A table of crystals that contain carbon with minimum direct gaps

Here are 14 crystals that contain carbon. We calculated their minimum direct gaps with TPSS, using Quantum ESPRESSO. We didn't relax the structures in this step. They'd been relaxed with r2SCAN before. The mean atomic mass is here for reference. It's fixed by the formula, not computed.

```
crystal              minimum direct gap (eV)  mean atomic mass (u)
BeAl2C2 (P-3m1)                        2.984                 17.40
Be2C (antifluorite)                    4.588                 10.01
ZrSiC2 (P6_3mc)                        0.745                 35.83
CaAl2C2 (P-3m1)                        1.884                 23.61
MgAl2C2 (P-3m1)                        2.974                 20.46
HfSiC2 (P6_3mc)                        1.149                 57.65
SiC (P3m1)                             3.219                 20.05
NaZnCO3F (P-6m2)                       2.520                 23.91
KZnCO3F (P-6m2)                        1.829                 26.21
CuCSN (P6_3mc)                         2.620                 30.41
MgCN2 (R-3m)                           4.894                 16.08
SiC (P6_3mc)                           3.455                 20.05
RbZnCO3F (P-6m2)                       1.446                 32.84
CaCN2 (R-3m)                           4.596                 20.03
```

For the minimum direct gap, the two ends are MgCN2 at 4.894 eV and ZrSiC2 at 0.745 eV. Put the mean atomic mass next to the minimum direct gap. Mostly, when one goes up, the other goes down.

The trend isn't perfect. Compare CuCSN with CaAl2C2. Mean atomic mass: 30.41 u and 23.61 u. Minimum direct gap: 2.620 eV and 1.884 eV. So CuCSN has the higher mean atomic mass, but its minimum direct gap is larger. Here's another one. SiC (P6_3mc) has the higher mean atomic mass, 20.05 u against 17.40 u for BeAl2C2. But its minimum direct gap is larger: 3.455 eV against 2.984 eV. Average the minimum direct gap over the 3 crystals that contain nitrogen. You get 4.037 eV. Over the rest, 2.436 eV. Calculations like these do not show if all these crystals can be made. Some of them exist only on paper.